**Computed band gap, effective hole mass and effective electron mass for sheets that contain sulfur**

For 11 sheets that contain sulfur I calculated band gap, effective hole mass and effective electron mass with LDA. The runs were done in SIESTA, and the results are in the table. All calculations use structures relaxed previously with PBE+D3(BJ).

```
crystal             form  band gap (eV)  hole mass (mₑ)  electron mass (mₑ)
Bi2S2O      single layer            0.9            0.10                0.12
Hf2SeS3         2 layers            0.6            0.21                0.38
HfS2            2 layers            1.0            0.24                0.41
In4TeSeS2   single layer            1.3            0.26                0.20
Hf2TiSnS8       2 layers            0.4            0.34                0.32
Sb4Te3S3    single layer            0.8            0.37                0.14
WMoSe3S     single layer            1.6            0.57                0.49
Pd3P2S8         2 layers            1.5            1.14                2.09
GaInS2          4 layers            0.9            3.10                0.19
Ga5InSe4S2      2 layers            1.4            3.52                0.15
BiSbS3          2 layers            0.7            3.97                0.41
```

In this set, effective hole mass does not follow band gap in any clear way. The largest effective hole mass in the table belongs to BiSbS3 (3.97 mₑ), the smallest to Bi2S2O (0.10 mₑ). Splitting the table, the 3 crystals that contain indium average 2.29 mₑ in effective hole mass, against 0.87 mₑ for all others.